Crystals of space group P4/nmm that contain selenium: band gap and formation energy

We calculated band gap and formation energy for 15 crystals of space group P4/nmm that contain selenium. All values come from PBEsol calculations carried out in Quantum ESPRESSO 7.5.

| crystal | band gap (eV) | formation energy (eV/atom) |
|---|---|---|
| CsLiSe | 2.4 | -1.2139 |
| HfSnSe | 0.0 | -0.7630 |
| LaCuSeO | 1.4 | -2.0500 |
| HfGeSe | 0.0 | -1.0288 |
| ZrSiSe | 0.0 | -1.1853 |
| InAgSe2 | 0.0 | -0.2806 |
| HfSiSe | 0.0 | -1.0934 |
| RbLiSe | 2.4 | -1.1999 |
| Pb2SeS | 0.2 | -0.5420 |
| TiSiSe | 0.0 | -0.9647 |
| NaLiSe | 2.4 | -1.1676 |
| LiAgSe | 0.0 | -0.5588 |
| CsRbSe | 1.8 | -1.0775 |
| KLiSe | 2.6 | -1.2209 |
| CrWSe6 | 0.0 | 0.2654 |

There is a general tendency for a higher formation energy to go with a smaller band gap. The comparison of Pb2SeS with ZrSiSe runs against the tendency: the formation energy of Pb2SeS is higher (-0.5420 eV/atom against -1.1853 eV/atom), whereas its band gap is larger (0.2 eV against 0.0 eV).

Here, too, the tendency does not hold. For RbLiSe, the formation energy is higher than for LaCuSeO (-1.1999 eV/atom and -2.0500 eV/atom), whereas the band gap is larger (2.4 eV and 1.4 eV). In the series HfSiSe -1.0934 eV/atom, HfGeSe -1.0288 eV/atom, HfSnSe -0.7630 eV/atom, only one element changes, moving down a group of the periodic table, and the formation energy rises at each step. Although the formation energy of ZrSiSe (-1.1853 eV/atom) is close to that of RbLiSe (-1.1999 eV/atom), the two differ noticeably in band gap, with 0.0 eV against 2.4 eV. Among these crystals, CrWSe6 has the highest formation energy, 0.2654 eV/atom, and LaCuSeO has the lowest, -2.0500 eV/atom.